Computed values of shear modulus and elastic constant C12 for crystals that contain aluminium

Calculated values of the shear modulus and elastic constant C12 are given below for 16 crystals that contain aluminium. They were obtained with PET-OMAD-S+D3(BJ), using UPET 0.3.1.

| crystal | structure | shear modulus (GPa) | C12 (GPa) |
|---|---|---|---|
| Al3GaTe2SeS | P3m1 | 16.15 | 24.46 |
| Al2Ga2Te2SeS | P3m1 | 19.18 | 24.76 |
| Al2SeS | P6_3mc | 21.97 | 31.18 |
| Al2Ga5InS8 | P3m1 | 23.21 | 35.53 |
| Al2InSbAs2 | I-4m2 | 28.78 | 27.29 |
| Al2BSb2As | I-4m2 | 35.75 | 33.46 |
| AlGa2As3 | I-4m2 | 37.02 | 28.26 |
| Al2BSbAs2 | I-4m2 | 37.03 | 51.59 |
| Al2AsP | P-4m2 | 38.17 | 36.69 |
| Sc2AlInN4 | P3m1 | 41.83 | 126.42 |
| GaAlP2 | P-4m2 | 43.58 | 36.98 |
| AlN | zinc blende | 115.41 | 157.36 |
| LiAlSi2N4 | I-4 | 116.87 | 120.33 |
| Y2Al5InN8 | R-3m | 145.30 | 162.94 |
| YAl4N5 | I4/m | 154.85 | 139.95 |
| GaAlN2 | R-3m | 169.90 | 150.65 |

The shear modulus tends to be higher where the elastic constant C12 is higher. The tendency does not hold for Al2Ga5InS8 and AlGa2As3. Here Al2Ga5InS8 has the higher elastic constant C12 (35.53 GPa, against 28.26 GPa for AlGa2As3), but its shear modulus, 23.21 GPa, is lower than the 37.02 GPa found for AlGa2As3. Among the crystals listed, Y2Al5InN8 has the highest elastic constant C12, at 162.94 GPa, whereas the lowest elastic constant C12, 24.46 GPa, belongs to Al3GaTe2SeS.